Crystals that contain iridium: volume per atom and Fermi velocity

Below are the volume per atom and Fermi velocity for 15 crystals that contain iridium. All values were calculated with PBE using Quantum ESPRESSO 7.5.

| crystal | volume per atom (Å³) | mean Fermi velocity (×10⁵ m/s) |
|---|---|---|
| CoIr2Ru (C2/m) | 13.50 | 4.2 |
| IrRu (CsCl type) | 14.72 | 3.7 |
| Co2Ir (I4/mmm) | 12.28 | 3.0 |
| IrRu2 (Immm) | 14.01 | 5.6 |
| PtIr (CsCl type) | 15.36 | 3.4 |
| Pt3Ir (P4/mmm) | 15.33 | 3.2 |
| Co2Ir (CdI2 type) | 12.47 | 3.1 |
| IrRu (P4/mmm) | 14.11 | 6.7 |
| AgIr (R-3m) | 15.84 | 3.5 |
| IrO2 (fluorite) | 10.10 | 4.6 |
| HfIr3 (Cu3Au type) | 15.57 | 4.8 |
| FePt2Ir (Heusler) | 14.90 | 2.9 |
| Mn2FeIr (Heusler) | 12.65 | 3.0 |
| LiIr (WC type) | 13.49 | 4.3 |
| TaCoIrRu (Pmmm) | 14.02 | 3.9 |

The volume per atom ranges from 10.10 Å³ for IrO2 to 15.84 Å³ for AgIr. In this table, no clear link between the volume per atom and the Fermi velocity can be seen. Take IrRu (P4/mmm) (volume per atom 14.11 Å³, Fermi velocity 6.7 ×10⁵ m/s) and TaCoIrRu (volume per atom 14.02 Å³, Fermi velocity 3.9 ×10⁵ m/s): nearly the same volume per atom, but clearly different Fermi velocity. The 3 crystals that contain platinum have a mean volume per atom of 15.20 Å³. For the others, the mean is 13.56 Å³.